# Silicon vacancies: outward shift of the neighbours, defect formation energy and maximum shift of a host atom

Below are the outward shift of the neighbours, defect formation energy and maximum shift of a host atom for 11 silicon vacancies, calculated with r2SCAN as implemented in VASP 6.6.1.

```
crystal     crystal structure                                                           defect  mean outward shift of neighbours (Å)  defect formation energy (eV)  max. shift of a host atom (Å)
Si3GeO8                    C2                       Si vacancy (site 2 of 2), cell of 23 atoms                                −0.221                         16.63                           0.54
ZrSi5N8                   I-4                       Si vacancy (site 1 of 2), cell of 27 atoms                                −0.105                          8.02                           0.85
Si                       Cmcm                       Si vacancy (site 1 of 3), cell of 35 atoms                                −0.096                          3.84                           0.33
WMoSi4                   Cmmm        Si vacancy (next to 2 Mo, 5 Si and 3 W), cell of 35 atoms                                −0.023                          2.88                           0.14
Si14GeSn                P-42m                       Si vacancy (site 4 of 5), cell of 31 atoms                                −0.364                          2.65                           1.30
W2MoSi4Ge2               Fmm2  Si vacancy (next to 2 Ge, 3 Mo, 3 Si and 2 W), cell of 26 atoms                                 0.007                          2.44                           0.13
Si4GeSn                C222_1             Si vacancy (next to 2 Ge and 2 Sn), cell of 23 atoms                                −0.182                          2.11                           0.39
PdPtSi           half-Heusler                                     Si vacancy, cell of 23 atoms                                −0.026                          1.97                           0.08
Sr3CaSi8                  R32                       Si vacancy (site 2 of 2), cell of 23 atoms                                −0.028                          1.05                           0.41
PdSi                     Pnma                                     Si vacancy, cell of 31 atoms                                 0.010                          0.65                           0.10
Si4GePb                  P3m1                       Si vacancy (site 2 of 4), cell of 23 atoms                                −0.591                          0.18                           2.18
```

There is a general tendency for the outward shift of the neighbours to be smaller where the maximum shift of a host atom is larger, with some exceptions. One pair that goes against the trend is the Si vacancy in W2MoSi4Ge2 and the Si vacancy in PdPtSi. The maximum shift of a host atom is 0.13 Å for the Si vacancy in W2MoSi4Ge2 and 0.08 Å for the Si vacancy in PdPtSi, while the outward shift of the neighbours is 0.007 Å and −0.026 Å, so the outward shift of the neighbours of the Si vacancy in W2MoSi4Ge2 is larger despite its larger maximum shift of a host atom. The 5 crystals that contain germanium have a mean maximum shift of a host atom of 0.91 Å, against 0.32 Å for the rest. Of all the entries, the Si vacancy in Si4GePb shows the largest maximum shift of a host atom (2.18 Å) and the Si vacancy in PdPtSi the smallest (0.08 Å). For all of these, the defects are neutral and the energies are referenced to atoms exchanged with the pure elements.